# Band gap, formation energy, minimum optical phonon frequency and lattice parameter a of crystals of space group P-3m1 that contain oxygen

This table gives calculated values of band gap, formation energy, minimum optical phonon frequency and lattice parameter a for 7 crystals of space group P-3m1 that contain oxygen. The calculations were done with LDA in CP2K 2026.2.

| crystal | band gap (eV) | formation energy (eV/atom) | min. optical phonon at Γ (cm⁻¹) | a (Å) |
|---|---|---|---|---|
| Y2O3 | 4.1 | -3.910 | 147 | 3.606 |
| Ga2InBiO6 | 0.8 | -1.759 | 62 | 3.409 |
| ScGa2InO6 | 2.1 | -2.505 | 99 | 3.293 |
| Al2CdSnO6 | 0.0 | -2.237 | 70 | 3.183 |
| GaInCu2O4 | 0.4 | -1.361 | 46 | 3.115 |
| Ga2Ge2O5 | 0.6 | -1.389 | -164 | 3.060 |
| AlGaCu2O4 | 1.4 | -1.928 | 67 | 2.882 |

There is a tendency here: the higher the formation energy, the lower the minimum optical phonon frequency. It does not hold for every pair. Not every pair follows this. The minimum optical phonon frequency of GaInCu2O4 (46 cm⁻¹) is higher than that of Ga2Ge2O5 (-164 cm⁻¹), even though GaInCu2O4 has a higher formation energy, -1.361 eV/atom against -1.389 eV/atom. A word on reading the table: phonon frequencies listed as negative are really imaginary frequencies. Whenever one appears, the structure is not stable in this form.